Values of minimum direct gaps for 15 crystals that contain germanium are given below. They were computed with FLEUR MaX-R8.1 using PBEsol. Structure relaxation was carried out with LDA prior to the calculations reported here. The mean atomic mass listed for each crystal follows directly from its formula.

| crystal | structure | minimum direct gap (eV) | mean atomic mass (u) |
|---|---|---|---|
| GeS | R3m | 0.2 | 52.3 |
| SiGeO4 | I4_1md | 3.3 | 27.5 |
| Si3Ge | P3m1 | 0.7 | 39.2 |
| GeO2 | P4_2/mnm | 1.9 | 34.9 |
| HfGe5N8 | R-3m | 1.1 | 46.7 |
| ScTaGe2O6 | Fm-3m | 1.7 | 46.7 |
| GeSnO3 | Amm2 | 2.9 | 47.9 |
| TaAlGe2O6 | Fm-3m | 2.0 | 44.9 |
| ZrGe5N8 | R-3m | 1.0 | 40.5 |
| Zr2GeO6 | Immm | 1.1 | 39.0 |
| SiGe | R-3m | 0.9 | 50.4 |
| GeSnTe2 | Cm | 0.3 | 111.6 |
| Ge5SnN8 | R-3m | 1.5 | 42.4 |
| Si3Ge4Sn | P-43m | 0.3 | 61.7 |
| SiGeO4 | Cmmm | 3.3 | 27.5 |

Mean minimum direct gap: 2.3 eV for the 7 crystals that contain oxygen, 0.8 eV for the rest. In most cases, the higher the mean atomic mass, the smaller the minimum direct gap. The tendency does not hold for GeSnO3 compared with Si3Ge. Although GeSnO3 has the higher mean atomic mass (47.9 u, against 39.2 u for Si3Ge), its minimum direct gap of 2.9 eV is larger than the 0.7 eV of Si3Ge.